In the table, 6 crystals of space group R3m are listed together with their elastic constant C12 and longitudinal speed of sound, obtained from PET-MAD-S 1.6 calculations performed in UPET.

```
crystal      C12 (GPa)  longitudinal speed of sound (km/s)
GaIn6Sb2As5       35.1                                3.88
ZnHg4S5           44.9                                3.35
AlInP2            47.6                                5.71
TiAlWC            48.4                                5.74
Hf4TiC2N3        118.8                                6.07
TiWMoC2          128.3                                6.18
```

When the crystals are compared in pairs, the one with the higher elastic constant C12 usually also has the higher longitudinal speed of sound. Compare ZnHg4S5 and GaIn6Sb2As5: the elastic constant C12 is higher for ZnHg4S5 (44.9 GPa against 35.1 GPa), whereas the longitudinal speed of sound of ZnHg4S5 is lower (3.35 km/s against 3.88 km/s). This does not follow the tendency. The lowest longitudinal speed of sound was calculated for ZnHg4S5, 3.35 km/s, whereas TiWMoC2 reaches the highest longitudinal speed of sound in the set, 6.18 km/s. The mean longitudinal speed of sound is 6.00 km/s among the 3 crystals that contain titanium and 4.31 km/s among those that do not.